Table of crystals that contain nickel with maximum atomic spin moment, Fermi velocity and degree of spin polarisation near the Fermi level

The table lists the maximum atomic spin moment, Fermi velocity and degree of spin polarisation near the Fermi level of 8 crystals that contain nickel. All values were calculated with revPBE in Quantum ESPRESSO 7.5. The atomic positions and cells had already been relaxed with PBEsol.

| crystal | max. spin moment of an atom (μB) | mean Fermi velocity (×10⁵ m/s) | degree of spin polarisation (%) |
|---|---|---|---|
| FeNi2Pt (Cmmm) | 2.96 | 2.885 | 61.28 |
| FeNiPt2 (P-6m2) | 2.91 | 3.080 | 61.04 |
| FeCo2Ni (P-6m2) | 2.33 | 2.605 | 61.50 |
| FeNiIr2 (P-6m2) | 1.92 | 3.272 | 36.32 |
| CoNi2Pt (Pmmm) | 1.89 | 2.680 | 68.39 |
| NiReBi (half-Heusler) | 1.78 | 2.985 | 47.44 |
| CoNiCu (Imm2) | 1.73 | 2.418 | 72.96 |
| Ni2PdPt (Cmmm) | 0.78 | 2.666 | 65.73 |

As a rule, a higher Fermi velocity goes with a lower degree of spin polarisation near the Fermi level in this table. Compare CoNi2Pt with FeCo2Ni. CoNi2Pt has a Fermi velocity of 2.680 ×10⁵ m/s, FeCo2Ni one of 2.605 ×10⁵ m/s. Still, CoNi2Pt has a higher degree of spin polarisation near the Fermi level, with 68.39 % against 61.50 %. 3 crystals in the table contain cobalt. Their mean Fermi velocity is 2.568 ×10⁵ m/s. The mean for the others is 2.978 ×10⁵ m/s.